## Calculated band gaps of crystals with the wurtzite structure

Calculations with r2SCANh in VASP provided the band gaps of 7 crystals with the wurtzite structure, which are listed in the table below. All calculations start from structures relaxed beforehand with PBEsol. The mean atomic mass requires no calculation, since it is determined by the formula alone.

```
crystal	mean atomic mass (u)	band gap (eV)
AlSb	74.4	1.9
AlAs	51.0	2.6
SiSn	73.4	0.9
GaP	50.3	2.3
GaAs	72.3	1.5
GaN	41.9	3.1
BN	12.4	6.5
```

With 6.5 eV, the band gap of BN is the largest in the table. That of SiSn, 0.9 eV, is the smallest. The table shows a tendency for the mean atomic mass to be lower in crystals whose band gap is larger. The comparison of AlSb with SiSn departs from the trend: the band gap is 1.9 eV for AlSb and 0.9 eV for SiSn, but the mean atomic mass is 74.4 u and 73.4 u, so AlSb has the higher value.